For 6 crystals of space group I-4m2 that contain oxygen, band gaps were calculated with G0W0@PBE in VASP and are tabulated below. Structures were relaxed beforehand with PBEsol. The mean atomic mass requires no calculation beyond the formula.

| crystal | band gap (eV) | mean atomic mass (u) |
|---|---|---|
| Sn2CO2 | 0.8 | 56.29 |
| ZrTiO4 | 3.8 | 33.85 |
| GeSnO4 | 3.0 | 42.56 |
| LaV2InO8 | 4.0 | 40.30 |
| ZrHf2SiO8 | 5.9 | 50.36 |
| HfSiO4 | 6.2 | 45.10 |

The band gap is largest for HfSiO4, at 6.2 eV, and smallest for Sn2CO2, at 0.8 eV. Across the table, the band gap gives little indication of the mean atomic mass.